This entry records elastic constant C12, longitudinal speed of sound and Poisson's ratio of 11 crystals of two elements. The values were calculated with rSCAN, using GPAW.

```
crystal	structure	C12 (GPa)	longitudinal speed of sound (km/s)	Poisson's ratio
BaCl2	fluorite	21.08	3.78	0.32
InAs	zinc blende	44.09	4.15	0.28
CuCl	zinc blende	54.86	4.04	0.43
RbI	rock salt	2.52	2.28	0.28
PbTe	rock salt	5.94	3.11	0.24
BaTe	rock salt	9.17	3.30	0.25
BaSe	rock salt	13.58	3.78	0.25
GaP	zinc blende	65.45	6.41	0.25
LaZn	CsCl type	37.30	3.64	0.27
BaO	rock salt	45.21	4.66	0.28
TlCl	rock salt	9.35	2.29	0.37
```

Where the elastic constant C12 was higher, the longitudinal speed of sound was mostly higher too. Against this tendency, LaZn had a higher elastic constant C12 than BaSe (37.30 GPa and 13.58 GPa) but a lower longitudinal speed of sound (3.64 km/s and 3.78 km/s).

In elastic constant C12, the table spanned 2.52 GPa (RbI) to 65.45 GPa (GaP). A mean elastic constant C12 of 54.80 GPa was found for the 3 crystals that have the zinc-blende structure, and of 18.02 GPa for the others.